# Crystals of space group Immm and their minimum direct gaps

This table covers 21 crystals of space group Immm. Their minimum direct gaps were calculated with HSE06 using VASP. Relaxed structures served as input, obtained beforehand with r2SCAN. The mean atomic mass is not a calculated result. It follows from the chemical formula.

| crystal | mean atomic mass (u) | minimum direct gap (eV) |
|---|---|---|
| Ge3PbO8 | 46 | 2.3 |
| Sr2PdO3 | 55 | 2.3 |
| ScIn2N3 | 53 | 2.4 |
| Ti3SnO8 | 33 | 3.3 |
| Sn3PbO8 | 58 | 1.9 |
| ZrGe2O6 | 37 | 2.6 |
| Si2GeSnO8 | 31 | 4.5 |
| GaSnBr5 | 84 | 2.0 |
| Zr3SnO8 | 43 | 4.2 |
| Pb3Se2S | 135 | 0.9 |
| HfSi2GeO8 | 36 | 4.5 |
| Ba5Se4S | 103 | 3.0 |
| Mg5Zn2O7 | 26 | 4.7 |
| TaNbO5 | 51 | 3.4 |
| Mg5Zn2Se7 | 58 | 1.5 |
| Mg3Cd2O5 | 38 | 3.4 |
| ZrTiSi2O8 | 27 | 2.9 |
| GaSnF5 | 40 | 5.3 |
| Mg3Zn2O5 | 28 | 4.8 |
| Ca5Se4S | 55 | 3.3 |
| Cd3Se2S | 88 | 0.4 |

GaSnF5 shows the largest minimum direct gap in the table (5.3 eV), while Cd3Se2S shows the smallest (0.4 eV). Crystals with a higher mean atomic mass tend to have a smaller minimum direct gap. Compared with ZrTiSi2O8, GaSnF5 has a higher mean atomic mass, 40 u against 27 u. Even so, its minimum direct gap of 5.3 eV is larger than that of ZrTiSi2O8, 2.9 eV. A further exception is TaNbO5: its mean atomic mass of 51 u is higher than the 37 u of ZrGe2O6, yet its minimum direct gap of 3.4 eV is larger than that of ZrGe2O6 (2.6 eV). The 5 crystals that contain selenium have a mean minimum direct gap of 1.8 eV. The others average 3.4 eV.